Calculated band gap, electron affinity and ionisation energy across films that contain gallium

Listed below are 8 films that contain gallium with their band gap, electron affinity and ionisation energy, all calculated with r2SCAN+D3(BJ) in GPAW 26.7.0. Relaxation of the structures had been done with PBE ahead of these runs.

| crystal | crystal structure | film | band gap (eV) | electron affinity (eV) | ionisation energy (eV) |
|---|---|---|---|---|---|
| Ga4BiSbP2(11-20) | – | 8 Å, Bi at the surface | 1.202 | 3.66 | 4.9 |
| GaInAsP(11-20) | P3m1 | 8.3 Å | 1.739 | 3.79 | 5.5 |
| AlGaSbAs(11-20) | P3m1 | 8.5 Å | 1.437 | 3.89 | 5.3 |
| Ga4SbAsP2(11-20) | – | 8 Å, As at the surface | 1.502 | 3.90 | 5.4 |
| GaSb(110) | zinc blende | 8.8 Å | 0.751 | 4.04 | 4.8 |
| Ga3Sb2P(100) | I-4m2 | 8.5 Å | 0.587 | 4.21 | 4.8 |
| GaN(001) | rock salt | 12.8 Å | 0.446 | 4.46 | 4.9 |
| LiGaSe2(11-20) | R3m | 12.2 Å | 1.276 | 4.57 | 5.8 |

Among all entries, GaInAsP(11-20) shows the largest band gap (1.739 eV) and GaN(001) the smallest (0.446 eV). Band gap and ionisation energy tend to rise together here: where the band gap is larger, the ionisation energy is usually higher too. Ga4SbAsP2(11-20) and LiGaSe2(11-20) run against this tendency: Ga4SbAsP2(11-20) has the larger band gap of the two (1.502 eV against 1.276 eV), yet its ionisation energy is lower (5.4 eV against 5.8 eV). Also against the trend: GaSb(110) has a larger band gap than GaN(001) (0.751 eV vs. 0.446 eV) but a lower ionisation energy (4.8 eV vs. 4.9 eV). Averaged over the 3 crystals that contain arsenic, the band gap is 1.559 eV. For the rest, it is 0.852 eV.